Computed minimum direct gaps for crystals that contain tin

For 6 crystals that contain tin, the minimum direct gaps given below were calculated with r2SCAN+rVV10 in VASP 6.6.1. Structural relaxation preceded these calculations and used PBE. The column of mean atomic mass is fixed by the composition and does not depend on the calculations.

| crystal | minimum direct gap (eV) | mean atomic mass (u) |
|---|---|---|
| Ge3SnO8 (C2/m) | 1.48 | 38.72 |
| MnSnO3 (R-3) | 0.77 | 44.33 |
| ZnCdSnO4 (Pmma) | 0.90 | 51.50 |
| WSn3O8 (P2) | 1.25 | 55.66 |
| Ba2ZrSnO6 (P4/mmm) | 2.91 | 58.06 |
| Cd2SnO4 (Imma) | 0.66 | 58.22 |

No consistent trend links the mean atomic mass to the minimum direct gap here. Among these crystals, the minimum direct gap is largest for Ba2ZrSnO6 (2.91 eV) and smallest for Cd2SnO4 (0.66 eV).